For 6 crystals that contain silicon, the mean nearest-neighbour distance, density and formation energy were calculated with SevenNet-0 in SevenNet. The values are collected in the following table.

| crystal | structure | mean nearest-neighbour distance (Å) | density (g/cm³) | formation energy (eV/atom) |
|---|---|---|---|---|
| YScSi2O7 | C2/c | 1.74 | 3.60 | -3.2186 |
| Sc2Al2SiO8 | Cm | 1.84 | 3.43 | -3.0308 |
| WSi2C3 | P3m1 | 1.91 | 6.85 | 0.0052 |
| BaSiN2 | Cmce | 2.02 | 5.07 | -1.1868 |
| Mn5CoSi6 | Immm | 2.29 | 5.08 | -0.3191 |
| Si8Pb5C | R3m | 2.53 | 6.57 | 0.4236 |

For most pairs of crystals, the one with the larger mean nearest-neighbour distance also has the higher formation energy. The comparison of BaSiN2 with WSi2C3 departs from the trend: the mean nearest-neighbour distance is 2.02 Å for BaSiN2 and 1.91 Å for WSi2C3, but the formation energy is -1.1868 eV/atom and 0.0052 eV/atom, so BaSiN2 has the lower value. Of all entries, Si8Pb5C shows the largest mean nearest-neighbour distance and YScSi2O7 the smallest, with values of 2.53 Å and 1.74 Å.